For 7 point defects in crystals that contain zinc, the maximum gap near the Fermi level and maximum atomic spin moment were calculated with PBEsol, using CP2K. The values are given in the table below. The crystal structures had been relaxed with r2SCAN before these calculations.

| crystal | crystal structure | defect | max. gap near the Fermi level (eV) | max. spin moment of an atom (μB) |
|---|---|---|---|---|
| MgZnSiO4 | Imma | Zn vacancy, cell of 27 atoms | 3.08 | 0.000 |
| Y2ZnNiO6 | R-3 | Al-doped, cell of 40 atoms | 0.77 | 0.262 |
| ZnS | P6_3mc | Cr-doped, cell of 36 atoms | 0.62 | 3.966 |
| ZnMoO4 | – | B-doped, sheet, cell of 36 atoms | 2.53 | 0.634 |
| ZnTe | wurtzite | Cr-doped, cell of 36 atoms | 0.53 | 4.240 |
| MgZnMo2O8 | P2 | Ta-doped, cell of 24 atoms | 2.44 | 0.139 |
| Zn4SiSnO8 | F-43m | P-doped, cell of 56 atoms | 0.77 | 0.601 |

As a rule, the crystals with the larger maximum atomic spin moment are those with the smaller maximum gap near the Fermi level. An exception is found in B-doped ZnMoO4 and Al-doped Y2ZnNiO6: B-doped ZnMoO4 has the larger maximum atomic spin moment of the two (0.634 μB against 0.262 μB), yet its maximum gap near the Fermi level is larger than that of Al-doped Y2ZnNiO6 (2.53 eV against 0.77 eV). Of the crystals listed, Cr-doped ZnTe has the largest maximum atomic spin moment, at 4.240 μB, and the Zn vacancy in MgZnSiO4 the smallest, at 0.000 μB.